# Mean nearest-neighbour distance, formation energy and band gap of crystals that contain lithium

This table covers 13 crystals that contain lithium. The columns give mean nearest-neighbour distance, formation energy and band gap, calculated with optB88-vdW using CP2K 2026.2.

```
crystal        structure  mean nearest-neighbour distance (Å)  formation energy (eV/atom)  band gap (eV)
LiPdSi2             Cmcm                               2.5255                       −0.21          0.000
Li2CuAs         P6_3/mmc                               2.5377                       −0.53          0.000
LiAu2          CdI2 type                               2.6963                       −0.35          0.000
Li2CuSb         P6_3/mmc                               2.6877                       −0.43          0.000
LiIn                R-3m                               3.0510                       −0.19          0.000
LiIn           CsCl type                               2.9586                       −0.30          0.000
LiZnAs      half-Heusler                               2.5956                       −0.54          0.390
LiTaSe2         P6_3/mmc                               2.6466                       −1.05          0.705
LiCuBrCl            P3m1                               2.3963                       −1.19          0.976
Li2GeS3               Cc                               2.2844                       −1.07          2.243
LiGaS2             I-42d                               2.3424                       −1.21          2.735
KLiSn4Cl10          I422                               2.7782                       −1.45          2.855
Cs2LiYCl6          Fm-3m                               2.8184                       −2.48          4.881
```

As a tendency, a larger band gap goes with a lower formation energy. Li2GeS3 and LiCuBrCl go against the tendency. The band gap is larger for Li2GeS3, at 2.243 eV against 0.976 eV. Its formation energy is still higher, at −1.07 eV/atom against −1.19 eV/atom. The 3 crystals that contain chlorine have a mean band gap of 2.904 eV. The others average 0.607 eV.